### Computed effective hole mass, density, mean nearest-neighbour distance and formation energy, crystals that contain aluminium

This table holds the effective hole mass, density, mean nearest-neighbour distance and formation energy of 18 crystals that contain aluminium, calculated with r2SCAN in the unnamed plane-wave code.

```
crystal              hole mass (mₑ)  density (g/cm³)  mean nearest-neighbour distance (Å)  formation energy (eV/atom)
AlGa2InO6 (R3)                1.702            6.215                               1.9314                       -2.28
ScTaVAlO8 (I-4)               1.458            5.879                               1.8429                       -2.98
ZnAl3GaCdO8 (R3m)             1.090            5.307                               1.9405                       -2.56
Al2CuAuS4 (I-4)               0.981            4.700                               2.2992                       -0.86
Al3Ga2InN6 (P3m1)             0.791            5.026                               1.9237                       -0.98
Zn2AlAgS2O2 (Fmm2)            0.691            4.739                               2.0419                       -1.32
Al3CuP2Se2 (P-4m2)            0.669            3.591                               2.3836                       -0.75
Y2ScAlN4 (Cm)                 0.648            5.056                               2.1428                       -1.69
Al2GaIn3N6 (C2/m)             0.584            7.199                               2.1423                       -0.35
Zn2AlCuTe4 (I-42m)            0.316            5.429                               2.6068                       -0.50
Al3As2P (P3m1)                0.300            3.281                               2.4133                       -0.66
Al4SbAs2P (R3m)               0.284            3.580                               2.4544                       -0.52
Al2In3P5 (R3m)                0.272            3.898                               2.4385                       -0.50
Zn3Al3Sb2AsSe3 (Cm)           0.264            4.604                               2.4787                       -0.60
GaAlAs2 (P3m1)                0.203            4.484                               2.4537                       -0.54
AlGa2In3As2P4 (Cm)            0.193            4.574                               2.4513                       -0.44
Al3In3Sb5As (Pmm2)            0.129            4.954                               2.6798                       -0.27
GaAlSb2 (P3m1)                0.125            4.846                               2.6613                       -0.24
```

AlGa2InO6 has the largest effective hole mass in the table, 1.702 mₑ, and GaAlSb2 has the smallest effective hole mass, 0.125 mₑ. As a rule in this table, a larger effective hole mass goes together with a smaller mean nearest-neighbour distance. I note Zn2AlCuTe4 against AlGa2In3As2P4 as an exception: the effective hole mass is 0.316 mₑ vs. 0.193 mₑ, so the effective hole mass of Zn2AlCuTe4 is larger, while its mean nearest-neighbour distance, 2.6068 Å, is larger than the 2.4513 Å I get for AlGa2In3As2P4. Mean effective hole mass: 1.235 mₑ for the 4 crystals that contain oxygen, 0.411 mₑ for the others.